## The maximum atomic spin moment, maximum gap near the Fermi level and defect formation energy of germanium vacancies

Calculations with PBEsol in Quantum ESPRESSO gave the maximum atomic spin moment, maximum gap near the Fermi level and defect formation energy of 9 germanium vacancies, which are collected in the table below.

| crystal | crystal structure | defect | max. spin moment of an atom (μB) | max. gap near the Fermi level (eV) | defect formation energy (eV) |
|---|---|---|---|---|---|
| GeC | P3m1 | Ge vacancy (site 4 of 5), cell of 29 atoms | 0.38 | 1.08 | 7.78 |
| ScNbGe2O8 | I-4 | Ge vacancy (site 1 of 2), cell of 23 atoms | 0.60 | 2.03 | 10.94 |
| SiGe3O8 | P2 | Ge vacancy (site 2 of 3), cell of 23 atoms | 0.43 | 2.48 | 10.86 |
| Mg2GeSnO6 | R3 | Ge vacancy, cell of 39 atoms | 0.49 | 2.28 | 11.65 |
| SiGe3N4O2 | P1 | Ge vacancy (site 1 of 3), cell of 29 atoms | 0.58 | 2.05 | 10.28 |
| MnGeO3 | R-3 | Ge vacancy, cell of 39 atoms | 3.76 | 0.43 | 1.93 |
| Si2GeO6 | C2 | Ge vacancy, cell of 35 atoms | 0.70 | 3.55 | 12.93 |
| Si3Ge3N8 | P-6 | Ge vacancy, cell of 41 atoms | 0.62 | 2.46 | 9.36 |
| SiGe5N8 | I-4 | Ge vacancy (site 2 of 2), cell of 27 atoms | 0.49 | 1.49 | 8.43 |

Knowing the maximum gap near the Fermi level of a crystal in this table gave little indication of its maximum atomic spin moment.